PySCF calculations with PBEsol+D3(BJ) supplied the electron affinity, band gap and ionisation energy of the 6 films with (11-20) faces tabulated below. The geometries used here come from an earlier relaxation with PBEsol.

| crystal | crystal structure | film | electron affinity (eV) | band gap (eV) | ionisation energy (eV) |
|---|---|---|---|---|---|
| HgPbTeS(11-20) | R3m | 9.6 Å | 3.687 | 1.283 | 5.0 |
| Cd2AsCl(11-20) | P3m1 | 8.9 Å | 4.409 | 0.691 | 5.1 |
| HgCdTe2(11-20) | P3m1 | 4.6 Å | 3.127 | 2.207 | 5.3 |
| Al2AsP(11-20) | R3m | 17.7 Å | 4.499 | 0.885 | 5.4 |
| Al2In3As2P3(11-20) | R3m | 8.2 Å | 4.167 | 1.243 | 5.4 |
| Al3In2P5(11-20) | R3m | 6.0 Å | 5.041 | 0.510 | 5.6 |

Crystals with a larger band gap tend to have a smaller electron affinity. Al2AsP(11-20) runs against this tendency: its band gap of 0.885 eV is larger than that of Cd2AsCl(11-20) (0.691 eV), yet its electron affinity, 4.499 eV, is larger than the 4.409 eV of Cd2AsCl(11-20). Averaged over the 3 crystals that contain phosphorus, the band gap is 0.879 eV, against 1.394 eV for the rest.